### Calculated volume per atom and formation energy of crystals that contain germanium

This table covers 12 crystals that contain germanium. For each of them it gives the volume per atom and formation energy. The values come from LDA calculations run in CP2K 2026.2.

```
crystal      structure  volume per atom (Å³)  formation energy (eV/atom)
Ge11Sn5             Pm                 25.22                       0.078
Ge3N4             P31c                 11.98                      -0.470
GaGeSb3Te7        P3m1                 29.05                      -0.119
GeTe3S              Cm                 27.49                       0.015
ZrTiSi3Ge           C2                 15.17                      -0.561
Si4Ge5Sn         I-4m2                 21.78                       0.056
GeSb2Te4         I-4m2                 30.56                       0.031
Ge2SnPb3P6        P31m                 27.04                       0.103
GeSb         rock salt                 23.15                       0.143
Si3Ge6Sn2Pb         Cm                 23.94                       0.105
SiGeSn              Cm                 24.31                       0.071
MgGePb2N4          I-4                 14.64                      -0.073
```

- Sorted by volume per atom, the table starts with Ge3N4 at 11.98 Å³. It ends with GeSb2Te4 at 30.56 Å³.
- A crystal's volume per atom gives no clear hint of its formation energy in this set.
- The mean volume per atom is 29.03 Å³ for the 3 crystals that contain tellurium. For the rest it is 20.80 Å³.

Whether all of these crystals can be made is not settled by calculations of this kind. Some are known only on paper.